I ran WC calculations in SIESTA 5.4.2 for 11 crystals of space group Fm-3m, and the table gives the resulting degree of spin polarisation near the Fermi level, density of states near the Fermi level and net spin moment per atom. These values refer to structures relaxed beforehand with PBEsol. The mean atomic mass is not a result of the calculations. It follows directly from the formula.

```
crystal	mean atomic mass (u)	degree of spin polarisation (%)	DOS within 0.2 eV of the Fermi level (states/eV per atom)	net moment per atom (μB)
K2MoCl6	43.0	100.0	0.540	0.222
La2AlFeO6	45.7	14.5	0.631	0.383
BaLaFe2O6	48.4	41.6	0.315	0.676
AlFe3	48.6	48.0	0.842	1.488
La2AlRuO6	50.2	30.7	0.393	0.067
Sr2CrWO6	50.7	100.0	0.148	0.200
Ba2CaOsO6	60.1	54.8	0.541	0.154
TaRuSn2O6	61.5	20.4	0.411	0.048
MnNi6Pt	75.3	47.8	1.147	0.928
FeNi6Pt	75.4	69.4	1.116	0.870
Rb2OsBr6	93.4	97.0	0.550	0.222
```

On the whole, the net spin moment per atom follows the density of states near the Fermi level: where the density of states near the Fermi level is higher, the net spin moment per atom is usually larger too. Compare Ba2CaOsO6 with BaLaFe2O6. The density of states near the Fermi level is 0.541 states/eV per atom for Ba2CaOsO6 and 0.315 states/eV per atom for BaLaFe2O6, so it is higher for Ba2CaOsO6, yet the net spin moment per atom of Ba2CaOsO6, 0.154 μB, is smaller than the 0.676 μB of BaLaFe2O6. A mean density of states near the Fermi level of 0.407 states/eV per atom is found for the 6 crystals that contain oxygen, compared with 0.839 states/eV per atom for the remainder. Sr2CrWO6 shows the lowest density of states near the Fermi level (0.148 states/eV per atom), and MnNi6Pt the highest (1.147 states/eV per atom).